## Formation energy, volume per atom and density for a set of crystals of space group P-1

For 10 crystals of space group P-1, we calculated the formation energy, volume per atom and density using r2SCAN as implemented in the unnamed code, and the results are collected here.

| crystal | formation energy (eV/atom) | volume per atom (Å³) | density (g/cm³) |
|---|---|---|---|
| NaLi3PbO4 | −1.67 | 11.060 | 5.25 |
| TaNbW2Si8 | −0.36 | 13.967 | 8.58 |
| ZnSn3O4 | −1.32 | 17.715 | 5.69 |
| NbAlO4 | −2.99 | 12.082 | 4.21 |
| Zr3HfSi8 | −0.64 | 16.608 | 5.64 |
| ZrTa8Nb | 0.06 | 18.484 | 14.66 |
| TaVO5 | −2.74 | 11.079 | 6.68 |
| PdPt3Si4 | −0.66 | 14.991 | 11.13 |
| ZrHfPb4 | −0.04 | 25.234 | 12.05 |
| SrCaMg2O8 | −1.94 | 11.508 | 3.66 |

At the two ends of the formation energy range sit ZrTa8Nb, with 0.06 eV/atom, and NbAlO4, with −2.99 eV/atom. The formation energy and the density broadly rise together: where the formation energy is higher, the density is mostly higher. Compare NaLi3PbO4 and TaVO5: the formation energy is higher for NaLi3PbO4 (−1.67 eV/atom against −2.74 eV/atom), while the density of NaLi3PbO4 is lower (5.25 g/cm³ against 6.68 g/cm³). For the 5 crystals that contain oxygen, the formation energy averages −2.13 eV/atom. The other crystals average −0.33 eV/atom.